Below are calculated effective electron mass and elastic constant C44 for 6 crystals that contain titanium. Method: optB88-vdW, program: CP2K 2026.2.

```
crystal         structure  electron mass (mₑ)  C44 (GPa)
SrTiO3   cubic perovskite                0.57      113.2
BaTiO3   cubic perovskite                0.59      124.3
TiC           zinc blende                0.65       66.6
HfTiS4              P-3m1                0.78       12.2
BaTiS3               P3m1                0.96       34.8
TiPdGe       half-Heusler                1.18       66.5
```

The largest effective electron mass belongs to TiPdGe (1.18 mₑ), the smallest to SrTiO3 (0.57 mₑ). On the whole, elastic constant C44 goes down as effective electron mass goes up: where the effective electron mass is larger, the elastic constant C44 tends to be lower. This does not hold for TiPdGe and HfTiS4, though: the effective electron mass of TiPdGe is larger (1.18 mₑ compared with 0.78 mₑ), yet its elastic constant C44 is higher than that of HfTiS4 (66.5 GPa compared with 12.2 GPa).